Computed effective electron mass, minimum direct gap and energy above the bulk for sheets that contain bromine

For 9 sheets that contain bromine I computed the effective electron mass, minimum direct gap and energy above the bulk with r2SCAN+D3(BJ). The calculations were carried out in VASP, and the table summarizes the results.

```
crystal               form  electron mass (mₑ)  minimum direct gap (eV)  energy above the bulk (J/m²)
AuBr              3 layers                 0.7                      2.0                          0.28
NbSeSBr2          2 layers                 1.0                      1.4                          0.28
Nb2SeS3Br4        3 layers                 1.0                      1.5                          0.27
ZrHf2TiBr4N4      2 layers                 0.4                      1.5                          0.26
ZrBrN             3 layers                 0.3                      2.2                          0.24
ZnCdBr2Cl2    single layer                 0.4                      4.3                          0.20
Cd3Br4Cl2     single layer                 0.4                      4.2                          0.19
InBr3             2 layers                 0.5                      3.4                          0.18
BiBr3         single layer                 0.5                      3.5                          0.17
```

On the whole, the energy above the bulk falls as the minimum direct gap rises: where the minimum direct gap is larger, the energy above the bulk is mostly lower. An exception is ZnCdBr2Cl2: its minimum direct gap of 4.3 eV is larger than that of InBr3 (3.4 eV), but its energy above the bulk is higher, 0.20 J/m² compared with 0.18 J/m².